We calculated the density of states near the Fermi level and defect formation energy of 9 point defects in crystals that contain niobium with PBE+D3(BJ), using VASP 6.6.1, and the results are collected in the table.

<table>
<tr><th>crystal</th><th>crystal structure</th><th>defect</th><th>DOS within 0.4 eV of the Fermi level (states/eV per atom)</th><th>defect formation energy (eV)</th></tr>
<tr><td>Ta3NbSeS7</td><td>P3m1</td><td>S vacancy (site 5 of 7), cell of 35 atoms</td><td>0.591</td><td>2.99</td></tr>
<tr><td>Ta3NbSe8</td><td>P-6m2</td><td>Ta vacancy (site 2 of 2), cell of 35 atoms</td><td>0.550</td><td>4.28</td></tr>
<tr><td>HfNbSnS6</td><td>P3m1</td><td>Hf vacancy, cell of 35 atoms</td><td>0.487</td><td>8.99</td></tr>
<tr><td>NbWSe2S2</td><td>P3m1</td><td>S vacancy (next to 3 W), cell of 23 atoms</td><td>0.437</td><td>3.90</td></tr>
<tr><td>TaNbW2Se8</td><td>P-6m2</td><td>Ta interstitial, cell of 37 atoms</td><td>0.397</td><td>1.24</td></tr>
<tr><td>NbSnS4</td><td>P2/m</td><td>S interstitial, cell of 25 atoms</td><td>0.309</td><td>0.96</td></tr>
<tr><td>NbW2MoSe8</td><td>Pmm2</td><td>Mo-on-W antisite (site 1 of 2), cell of 24 atoms</td><td>0.266</td><td>−0.37</td></tr>
<tr><td>NbW2MoS8</td><td>P3m1</td><td>Nb-on-W antisite (site 2 of 2), cell of 36 atoms</td><td>0.265</td><td>−0.70</td></tr>
<tr><td>NbWSeS3</td><td>P3m1</td><td>O interstitial, cell of 25 atoms</td><td>0.226</td><td>−0.30</td></tr>
</table>

The density of states near the Fermi level spans from 0.226 states/eV per atom for the O interstitial in NbWSeS3 up to 0.591 states/eV per atom for the S vacancy in Ta3NbSeS7. If we compare the defect formation energy with the density of states near the Fermi level, we find that the two rise together for the most part. The tendency does not always hold. For the Hf vacancy in HfNbSnS6 the defect formation energy is 8.99 eV, for the S vacancy in Ta3NbSeS7 it is 2.99 eV. The density of states near the Fermi level of the Hf vacancy in HfNbSnS6 is 0.487 states/eV per atom, which is lower than the 0.591 states/eV per atom of the S vacancy in Ta3NbSeS7.

Here the defects are neutral, and the energies refer to exchange of atoms with the pure elements.